This table covers 12 crystals that contain lead. Their band gaps were obtained from calculations with HSE06 in VASP. The geometries used here come from an earlier relaxation with r2SCAN. Unlike the other columns, the mean atomic mass derives from the formula rather than from the calculations.

```
crystal            structure  band gap (eV)  mean atomic mass (u)
HfPbN2                P4/nmm           1.31                103.43
PbTiO3                  P4mm           3.00                 60.61
RuPbO3              P6_3/mmc           0.00                 71.25
SnPb5Se6                C2/m           0.61                135.71
Sr2ZrPbO6              Fm-3m           4.18                 56.97
MoPbO4                I4_1md           2.03                 61.19
Pb3Te2Se              I4/mmm           0.87                159.30
GePbP2                 I-42d           0.29                 85.44
TlPbI3      cubic perovskite           1.93                158.46
SnPb2Se3                Immm           0.32                128.34
Li2GePbS4            P-42_1m           0.00                 52.74
TiSn2Pb3O9                Pm           3.10                 70.06
```

No consistent trend connects the band gap with the mean atomic mass in this table.